For 10 elemental crystals, the density of states near the Fermi level and Fermi velocity were computed with AM05 using Elk, and the results are given in the table. The calculations start from structures previously relaxed with PBEsol.

| crystal | DOS within 0.2 eV of the Fermi level (states/eV per atom) | mean Fermi velocity (×10⁵ m/s) |
|---|---|---|
| Ru (hcp) | 0.788 | 6.60 |
| Ru (fcc) | 1.042 | 6.95 |
| Ge (Pm-3m) | 0.460 | 14.44 |
| Ni (fcc) | 1.663 | 2.86 |
| In (I4/mmm) | 0.449 | 15.16 |
| Ti (fcc) | 1.639 | 3.61 |
| Li (R-3m) | 0.495 | 7.68 |
| In (fcc) | 0.453 | 14.65 |
| Co (fcc) | 1.140 | 3.78 |
| Rb (bcc) | 0.887 | 7.37 |

The highest Fermi velocity belongs to In (I4/mmm) (15.16 ×10⁵ m/s), the lowest to Ni (2.86 ×10⁵ m/s). In most cases, a crystal with a higher density of states near the Fermi level than another has the lower Fermi velocity of the two. Against this tendency, the Fermi velocity of Ru (fcc) is higher than that of Ru (hcp), 6.95 ×10⁵ m/s as opposed to 6.60 ×10⁵ m/s, even though Ru (fcc) has the higher density of states near the Fermi level of the two (1.042 states/eV per atom as opposed to 0.788 states/eV per atom).